Calculations with LDA in Quantum ESPRESSO provide the maximum atomic spin moment and density of states near the Fermi level of the 10 point defects in crystals that contain oxygen compiled below.

\begin{tabular}{lrrrr}
\hline
crystal & crystal structure & defect & max. spin moment of an atom (μB) & DOS within 0.4 eV of the Fermi level (states/eV per atom) \\
\hline
Fe2SiO4 & spinel & Nb-doped, cell of 28 atoms & 3.24 & 0.3 \\
InFeO3 & P6\_3/mmc & 16.7\% Cl & 3.24 & 0.6 \\
TiMnIn2O6 & P-6m2 & Pb-doped, cell of 30 atoms & 2.81 & 0.2 \\
Sr2FeCoO6 & Fm-3m & Co-on-Fe antisite, cell of 40 atoms & 2.44 & 0.4 \\
CdO & rock salt & Cr-doped, cell of 32 atoms & 2.40 & 0.1 \\
VMnO4 & Cmmm & Sn-doped, cell of 24 atoms & 1.96 & 0.4 \\
NbCrO4 & I-4m2 & 25\% N & 1.53 & 0.5 \\
TiNbPb2O6 & P4/mmm & V-doped, cell of 40 atoms & 1.20 & 0.2 \\
TiVO4 & Pmn2\_1 & 6.25\% Cl & 0.86 & 0.3 \\
CoPdO2 & R-3m & 25\% Fe & 0.82 & 0.4 \\
\hline
\end{tabular}

In this set, maximum atomic spin moment and density of states near the Fermi level do not appear to be related in any clear way. The Co-on-Fe antisite in Sr2FeCoO6 and Cr-doped CdO have nearly the same maximum atomic spin moment (2.44 μB and 2.40 μB), but their density of states near the Fermi level differs clearly: 0.4 states/eV per atom against 0.1 states/eV per atom.